# Films with (100) faces compared by surface energy and mean nearest-neighbour distance

The table below lists the surface energy and mean nearest-neighbour distance of 12 films with (100) faces, all calculated with SevenNet-0+D3(BJ) in SevenNet 0.13.0.

```
crystal          crystal structure    film  surface energy (J/m²)  mean nearest-neighbour distance (Å)
ZnHg2Te2Se(100)              I-4m2   4.5 Å                  0.252                               2.6030
LaTeF(100)                  P4/nmm   6.4 Å                  0.804                               2.7125
HfSiO4(100)                  I-4m2   3.7 Å                  0.842                               1.7770
Ca4SbAsO(100)                 I4mm   9.1 Å                  0.891                               2.5730
SrSnN2(100)                 P4/nmm   8.0 Å                  0.980                               2.1819
TiO2(100)                 P4_2/mnm   9.2 Å                  0.997                               1.8544
HfTiO4(100)                   C2/m  15.1 Å                  1.176                               1.9465
FeTeSe(100)                 Pmn2_1   7.4 Å                  1.216                               2.3176
Sr2TiSnO6(100)                I4/m  11.2 Å                  1.306                               2.0618
Sr2HfSnO6(100)                I4/m  11.5 Å                  1.410                               2.1302
BAsO4(100)                     I-4   4.6 Å                  1.516                               1.5074
LiGeBO4(100)                   I-4  11.3 Å                  1.627                               1.5841
```

No crystal in the table exceeds LaTeF(100) in mean nearest-neighbour distance (2.7125 Å), and none falls below BAsO4(100) (1.5074 Å). Compare the surface energy with the mean nearest-neighbour distance: where the first is higher, the second is usually smaller. A counterexample is found in FeTeSe(100) and HfSiO4(100): 1.216 J/m² against 0.842 J/m² in surface energy, so FeTeSe(100) has the higher surface energy, but 2.3176 Å against 1.7770 Å in mean nearest-neighbour distance, so its mean nearest-neighbour distance is larger. One more exception: the surface energy is higher for Sr2HfSnO6(100) (1.410 J/m²) than for TiO2(100) (0.997 J/m²), but the mean nearest-neighbour distance of Sr2HfSnO6(100), 2.1302 Å, is larger than the 1.8544 Å found for TiO2(100).